# Computed change in volume per atom and distance to the site's neighbours for point defects in crystals that contain indium

Calculated values of change in volume per atom and distance to the site's neighbours for 18 point defects in crystals that contain indium are collected in the table. The calculations used r2SCAN+rVV10 in VASP 6.6.1.

| crystal | crystal structure | defect | change in volume (%) | mean distance to neighbours (Å) |
|---|---|---|---|---|
| TaInSe2 | P-6m2 | 25% Ga | -0.8 | 3.28 |
| Zr2InC | P6_3/mmc | Sn-doped, cell of 32 atoms | -0.2 | 3.26 |
| In2GeTe4 | R3m | 6.25% Br | 0.9 | 3.18 |
| Li5In4 | P-3m1 | Pb-doped, cell of 36 atoms | 0.9 | 3.17 |
| InBr | Cmcm | Te-doped, cell of 24 atoms | -2.6 | 3.08 |
| Mg5In2 | C2/m | 25% Ga | -2.9 | 2.94 |
| Ga2In3Sb5 | R3m | 16.7% Cd | -0.5 | 2.80 |
| AlGa4InSb6 | P3m1 | Hg-doped, cell of 36 atoms | 0.7 | 2.76 |
| GaInSe2 | P6_3mc | Hg-doped, −1.5% biaxial strain in the (0001) plane, cell of 32 atoms | -1.5 | 2.68 |
| In2SeS | P-6m2 | 25% Hg | -1.1 | 2.64 |
| AlGa4In2Sb7 | R3m | 14.3% Se | -1.3 | 2.63 |
| In3AgP2Te2 | P-4m2 | 25% Ge | 1.1 | 2.59 |
| In4SbAs3 | Amm2 | 16.7% Si | -0.7 | 2.58 |
| InSe | P6_3/mmc | 25% Re | -10.3 | 2.44 |
| AlInSbP | R3m | 14.3% Be | -2.1 | 2.38 |
| YSc2InN4 | R3m | 12.5% Mg, −2.4% biaxial strain in the (0001) plane | -0.1 | 2.27 |
| InAs | zinc blende | 12.5% B | -7.3 | 2.24 |
| Al2InPN2 | P3m1 | 25% C | 1.2 | 2.08 |

- Across the table, the distance to the site's neighbours and the change in volume per atom vary without a clear connection.
- A mean distance to the site's neighbours of 2.35 Å belongs to the 3 crystals that contain phosphorus. For the remaining crystals it is 2.80 Å.
- With a distance to the site's neighbours of 2.27 Å and 2.24 Å, YSc2InN4 with 12.5% Mg and InAs with 12.5% B are close, but their change in volume per atom differs clearly, -0.1 % against -7.3 %.
- Of the crystals in the table, TaInSe2 with 25% Ga has the largest distance to the site's neighbours, 3.28 Å, and Al2InPN2 with 25% C the smallest distance to the site's neighbours, 2.08 Å.